For 7 films that contain zinc, the ionisation energy and minimum direct gap were calculated with PBEsol in SIESTA, and the table gathers the results. The atomic positions and cell shapes were taken from HSE06 relaxations done beforehand.

```
crystal            crystal structure    film  ionisation energy (eV)  minimum direct gap (eV)
ZnCN2(110)                     I-42d   9.3 Å                   6.072                     3.79
MgZnSe2(110)                   I-42d   4.1 Å                   6.275                     3.10
TiZnO3(10-11)                    R-3  16.7 Å                   6.646                     3.04
Zn4CdTeSe4(11-20)                R3m   4.1 Å                   5.899                     2.66
Zn3Hg2Se5(100)                  Imm2   6.2 Å                   5.643                     1.59
SrZn2P2(11-20)                 P-3m1   8.1 Å                   3.790                     1.38
LaZnPO(100)                   P4/nmm  10.0 Å                   3.762                     1.19
```

Of all the crystals listed, ZnCN2(110) has the largest minimum direct gap (3.79 eV) and LaZnPO(100) the smallest minimum direct gap (1.19 eV). Sorting the table by minimum direct gap reveals a broad trend: crystals with a larger minimum direct gap mostly have a higher ionisation energy too. ZnCN2(110) and TiZnO3(10-11) do not fit the pattern. The minimum direct gap of ZnCN2(110), 3.79 eV, is larger than that of TiZnO3(10-11), 3.04 eV, but its ionisation energy is lower: 6.072 eV versus 6.646 eV.